Table of formation energy, bulk modulus and density for crystals of space group P31m

The table lists the formation energy, bulk modulus and density of 12 crystals of space group P31m, calculated with PBEsol in VASP. The column of mean atomic masses follows from the formulas and requires no calculation of the crystals.

| crystal | formation energy (eV/atom) | bulk modulus (GPa) | mean atomic mass (u) | density (g/cm³) |
|---|---|---|---|---|
| Cd3Hg3Te2SeS3 | -0.30 | 50 | 114 | 6.6 |
| In6As5N | -0.12 | 64 | 90 | 5.8 |
| Cd6Te5S | -0.41 | 44 | 112 | 5.7 |
| LiAl3Ag2Te6 | -0.33 | 50 | 89 | 5.7 |
| Al2GaIn3Sb6 | -0.07 | 47 | 100 | 5.2 |
| Si5PbC6 | 0.07 | 198 | 35 | 5.1 |
| Li5AgI6 | -1.20 | 18 | 75 | 3.9 |
| Al6Sb3AsP2 | -0.25 | 64 | 55 | 3.7 |
| Rb3As5O9 | -1.47 | 15 | 46 | 3.7 |
| Al6AsN5 | -1.18 | 167 | 26 | 3.6 |
| Mg6TeSe5 | -1.15 | 46 | 56 | 3.4 |
| Ca6As3Br2Cl | -1.59 | 35 | 55 | 3.0 |

With some exceptions, the crystals with a higher formation energy are also those with a higher bulk modulus. One deviation concerns Al2GaIn3Sb6 and Al6AsN5: with -0.07 eV/atom against -1.18 eV/atom, Al2GaIn3Sb6 has the higher formation energy, yet its bulk modulus, 47 GPa, is lower than the 167 GPa of Al6AsN5. With formation energy values of -1.20 eV/atom and -1.18 eV/atom, Li5AgI6 and Al6AsN5 are nearly identical in this respect, yet their bulk modulus values, 18 GPa and 167 GPa, differ clearly. With 0.07 eV/atom, the formation energy of Si5PbC6 is the highest in the set. With -1.59 eV/atom, that of Ca6As3Br2Cl is the lowest.